The densities of states near the Fermi level of 14 crystals that contain nitrogen were calculated with PBEsol by means of SIESTA 5.4.2. The values are reported in the table below. The structures used here had previously been relaxed with PBE. Unlike the other quantities, the mean atomic mass follows from the formula and is not a calculated result.

```
crystal,DOS within 0.2 eV of the Fermi level (states/eV per atom),mean atomic mass (u)
Zr4Mo2CN (P-3m1),1.083,72.85
AlGaAsN (P3m1),0.147,46.41
TiAlCN (R3m),0.074,25.22
HfTi2N3 (P-3m1),0.356,52.71
ZrTi2N3 (P-3m1),0.365,38.16
ZrWMo2N4 (P-3m1),0.385,65.37
Ta2NbCN2 (Amm2),0.231,82.47
TaV2CN2 (Amm2),0.606,53.81
NbMoN2 (P6_3/mmc),0.349,54.22
Zr2Hf3N5 (R-3m),0.327,78.80
Ti2Cr2MoN5 (R3m),0.354,36.57
ZrTiN2 (P4/mmm),0.416,41.78
TiVMoN3 (P3m1),0.525,39.46
HfTiRuN3 (P3m1),0.432,61.57
```

No clear relation between the mean atomic mass and the density of states near the Fermi level can be discerned in this table. The mean density of states near the Fermi level is 0.539 states/eV per atom among the 5 crystals that contain molybdenum and 0.328 states/eV per atom among the remaining ones. Calculations of this kind do not show whether all of these crystals can be made, and some of them exist only on paper.